This table contains 15 crystals of space group P4/mmm. Their density and mean nearest-neighbour distance were computed with PBEsol in VASP.

| crystal | density (g/cm³) | mean nearest-neighbour distance (Å) |
|---|---|---|
| Mg6AgAu | 4.891 | 2.970 |
| LiSbTe2 | 5.829 | 2.969 |
| Ca6P2TeC | 2.532 | 2.836 |
| LiBiS2 | 5.514 | 2.700 |
| KNaH2 | 1.457 | 2.630 |
| CoNiPt2 | 16.345 | 2.612 |
| V2ZnAl | 5.987 | 2.585 |
| Al2RhIr | 10.929 | 2.583 |
| Cd2SO | 6.846 | 2.509 |
| SrMgO2 | 4.309 | 2.394 |
| Ba2SrSn3O9 | 6.904 | 2.216 |
| HfMoO4 | 9.184 | 2.142 |
| BaSc2ZrO6 | 5.404 | 2.135 |
| Ti2GeSnO6 | 5.484 | 2.086 |
| YAlF6 | 2.977 | 1.884 |

In the present data, the density and the mean nearest-neighbour distance are not related in any evident way. Although the density is almost equal for LiBiS2 (5.514 g/cm³) and Ti2GeSnO6 (5.484 g/cm³), the mean nearest-neighbour distance differs markedly, being 2.700 Å and 2.086 Å respectively. The largest mean nearest-neighbour distance in the table is found for Mg6AgAu (2.970 Å), the smallest for YAlF6 (1.884 Å).